### Calculated band gap, volume per atom and maximum zone-centre phonon frequency without LO shift for crystals of space group R3m

Here we look at 12 crystals of space group R3m. The table shows their band gap, volume per atom and maximum zone-centre phonon frequency without LO shift. We calculated these values with vdW-DF-cx, using SIESTA.

```
crystal   band gap (eV)  volume per atom (Å³)  max. phonon at Γ, no LO shift (cm⁻¹)
MgGeN2            0.000                 12.42                                782.35
AlCuNCl           0.000                 15.63                                723.22
AlAgPCl           0.000                 19.39                                398.36
MoTeS             0.419                 21.20                                408.93
AlInPCl           0.488                 23.32                                374.76
ZnCdSe2           0.803                 25.41                                223.27
Mg2PCl            0.294                 25.80                                387.75
KAlNCl            0.000                 25.93                                933.22
AlInAs2           0.493                 26.15                                349.07
Mg2AsBr           0.195                 29.38                                332.61
CaZnTeSe          1.764                 31.48                                236.96
HgPbTeSe          0.275                 36.82                                150.97
```

The maximum zone-centre phonon frequency without LO shift is highest for KAlNCl. Its value is 933.22 cm⁻¹. The maximum zone-centre phonon frequency without LO shift is lowest for HgPbTeSe. Its value is 150.97 cm⁻¹. There is a tendency in the table. Crystals with a higher maximum zone-centre phonon frequency without LO shift generally show a smaller volume per atom. It holds for most crystals, but not necessarily for all. Take KAlNCl and AlAgPCl as a counterexample. Their maximum zone-centre phonon frequency without LO shift values are 933.22 cm⁻¹ and 398.36 cm⁻¹. Their volume per atom values are 25.93 Å³ and 19.39 Å³. So KAlNCl has the higher maximum zone-centre phonon frequency without LO shift, but its volume per atom is larger. Now split the table into two groups. 3 crystals contain nitrogen. Their mean maximum zone-centre phonon frequency without LO shift is 812.93 cm⁻¹. The remaining crystals have a mean maximum zone-centre phonon frequency without LO shift of 318.08 cm⁻¹.